## Table of shear modulus and density for crystals of space group Pmm2

The data set covers 9 crystals of space group Pmm2. For each of them the shear modulus and density were calculated in UPET with PET-MAD-S 1.6, and the results are listed in the table.

```
crystal     shear modulus (GPa)  density (g/cm³)
Hg4PTe2Br                  9.18              7.3
InBSbP                    15.46              5.4
AlIn3SbAs3                24.94              5.2
KYPt2P2                   31.78              7.8
ZrHfTi2Ge4                34.32              7.9
AlIn3SbN3                 41.26              6.2
TaNb3Bi4                  63.60             11.7
Hf2WMoSi4                 75.83              9.6
TaNb3C4                  183.05              9.1
```

In general, the shear modulus follows the density: where the density is higher, the shear modulus is usually higher too. One departure from this trend is Hg4PTe2Br: its density of 7.3 g/cm³ is higher than that of AlIn3SbAs3 (5.2 g/cm³), yet its shear modulus, 9.18 GPa, is lower than the 24.94 GPa of AlIn3SbAs3. The crystals KYPt2P2 and AlIn3SbN3 likewise depart from the tendency. Although KYPt2P2 has the higher density of the two, 7.8 g/cm³ against 6.2 g/cm³ for AlIn3SbN3, it shows the lower shear modulus, 31.78 GPa against 41.26 GPa. Among the crystals listed, the highest shear modulus belongs to TaNb3C4 (183.05 GPa) and the lowest shear modulus to Hg4PTe2Br (9.18 GPa). Taken together, the 3 crystals in the table that contain phosphorus reach a mean shear modulus of 18.81 GPa, while the others average 70.50 GPa. Not every crystal here is known to be makeable, since calculations of this kind do not settle that question, and some exist only on paper.